Formation energy and lattice parameter a across crystals of the NiAs type

Below are 13 crystals of the NiAs type. For each one, the table gives formation energy and lattice parameter a. The values come from PET-MAD-S 1.6 calculations in UPET 0.3.1.

<table>
<tr><th>crystal</th><th>formation energy (eV/atom)</th><th>a (Å)</th></tr>
<tr><td>PtBi</td><td>−0.28</td><td>4.3893</td></tr>
<tr><td>PtSe</td><td>−0.03</td><td>3.9713</td></tr>
<tr><td>InP</td><td>−0.01</td><td>3.8585</td></tr>
<tr><td>NaCl</td><td>−2.04</td><td>3.8548</td></tr>
<tr><td>ScSe</td><td>−1.82</td><td>3.7942</td></tr>
<tr><td>PdGe</td><td>−0.34</td><td>3.7825</td></tr>
<tr><td>GaP</td><td>0.01</td><td>3.6032</td></tr>
<tr><td>AlP</td><td>−0.44</td><td>3.5955</td></tr>
<tr><td>TiGe</td><td>−0.46</td><td>3.5153</td></tr>
<tr><td>YN</td><td>−1.64</td><td>3.4030</td></tr>
<tr><td>NbP</td><td>−1.05</td><td>3.3179</td></tr>
<tr><td>BP</td><td>0.94</td><td>3.0562</td></tr>
<tr><td>LiAg</td><td>−0.13</td><td>2.8801</td></tr>
</table>

There is no clear link between formation energy and lattice parameter a in these data. Now a series with one element going down a group: BP 3.0562 Å, AlP 3.5955 Å, GaP 3.6032 Å, InP 3.8585 Å. The lattice parameter a rises at each step. The largest lattice parameter a in the table belongs to PtBi. The smallest belongs to LiAg.